## Comparing Fermi velocities across crystals of space group Fm-3m

We calculated the Fermi velocities of 13 crystals of space group Fm-3m with r2SCAN. The calculations were run in VASP. The results are in the table. The relaxation of the structures was done beforehand, with PBE. The mean atomic mass is fixed by the formula. The calculations do not change it.

| crystal | mean atomic mass (u) | mean Fermi velocity (×10⁵ m/s) |
|---|---|---|
| Li3In | 33.9 | 8.92 |
| Mn3Si | 48.2 | 2.19 |
| AlFe3 | 48.6 | 3.05 |
| AlNi3 | 50.8 | 3.10 |
| Li3Au | 54.4 | 7.83 |
| FeNi3 | 58.0 | 2.51 |
| Al3Au | 69.5 | 10.01 |
| Ni3Pd | 70.6 | 3.50 |
| Ni3Sb | 74.5 | 5.29 |
| Ni3Pt | 92.8 | 3.26 |
| Sr3In | 94.4 | 3.96 |
| TaNb3 | 114.9 | 5.49 |
| Sr3Hg | 115.9 | 3.06 |

The Fermi velocity does not tell us much about the mean atomic mass in this table. There is no clear pattern. The highest Fermi velocity belongs to Al3Au, with 10.01 ×10⁵ m/s. The lowest Fermi velocity belongs to Mn3Si, with 2.19 ×10⁵ m/s. For Fermi velocity, AlFe3 and Sr3Hg are almost equal (3.05 ×10⁵ m/s and 3.06 ×10⁵ m/s). For mean atomic mass, they are clearly apart (48.6 u and 115.9 u).